**Computed volume per atom and formation energy for crystals that contain indium**

I've put the volume per atom and formation energy of 8 crystals that contain indium into the table below. The figures come from SevenNet-0 calculations run in SevenNet.

| crystal | structure | volume per atom (Å³) | formation energy (eV/atom) |
|---|---|---|---|
| In2Ag | I4/mcm | 23.6 | -0.045 |
| AlGa3InSb5 | Imm2 | 31.4 | -0.140 |
| InAuBi | P4/nmm | 27.5 | -0.143 |
| Al2In2SbAs2P | Pmm2 | 27.1 | -0.303 |
| AlGa3In6P10 | C2 | 24.0 | -0.304 |
| InBiO3 | Pnma | 14.3 | -1.413 |
| GaIn3O6 | R3 | 12.4 | -1.638 |
| TaInO2 | P-6m2 | 15.1 | -1.782 |

If you compare two crystals, the one with the higher formation energy usually has the larger volume per atom as well. In2Ag goes against this: its formation energy is higher than that of InAuBi (-0.045 eV/atom against -0.143 eV/atom), yet its volume per atom is smaller (23.6 Å³ against 27.5 Å³). Split the table into the 3 crystals that contain oxygen and the rest, and the mean volume per atom is 13.9 Å³ in the first group and 26.7 Å³ in the second. AlGa3InSb5 has the largest volume per atom in the table, at 31.4 Å³, and GaIn3O6 the smallest, at 12.4 Å³.